So far I have finished 14 point defects in crystals that contain scandium. The table shows their distance to the site's neighbours and change in volume per atom, all calculated with PET-OMAD-S in UPET.

```
crystal       crystal structure                                             defect  mean distance to neighbours (Å)  change in volume (%)
Y4ScAs5                    I4/m                         Ti-doped, cell of 40 atoms                             2.71                  −0.9
LaScO3                     Pnma                         Bi-doped, cell of 40 atoms                             2.55                  −0.5
ScRh3B                    Pm-3m                                              25% C                             2.01                  −0.5
ScRu2                  P6_3/mmc                                           8.33% Hf                             3.03                   0.0
ScIr2               cubic Laves                         Zr-doped, cell of 24 atoms                             3.07                   0.1
ScPtSb             half-Heusler                         Zr-doped, cell of 48 atoms                             2.71                   0.1
ScAl3                    P4/mmm  16.7% Ge, −1.5% biaxial strain in the (001) plane                             2.87                   0.3
Sc4Zn2CuIr                 R-3m                         Zr-doped, cell of 32 atoms                             2.81                   0.3
ScP                   rock salt                         Ge-doped, cell of 32 atoms                             2.68                   0.6
ScCu2                    I4/mmm                         Pt-doped, cell of 27 atoms                             2.72                   0.9
YScInN3                    P3m1                         Sr-doped, cell of 24 atoms                             2.48                   1.7
Sc4Al2GaInN8               P2/m                         Zn-doped, cell of 32 atoms                             2.24                   1.9
LaScAlBiO6                   R3                         Sn-doped, cell of 40 atoms                             2.07                   2.9
LiScTaS4                   P2/m                                           12.5% Cl                             2.90                   9.6
```

LiScTaS4 with 12.5% Cl comes out with the largest change in volume per atom in the table, 9.6 %, while the smallest change in volume per atom, −0.9 %, belongs to Ti-doped Y4ScAs5. In this table, the distance to the site's neighbours and the change in volume per atom show no clear connection. I compared ScAl3 with 16.7% Ge and LiScTaS4 with 12.5% Cl, whose distance to the site's neighbours is almost the same at 2.87 Å and 2.90 Å. Their change in volume per atom, however, is clearly different, 0.3 % for the first and 9.6 % for the second.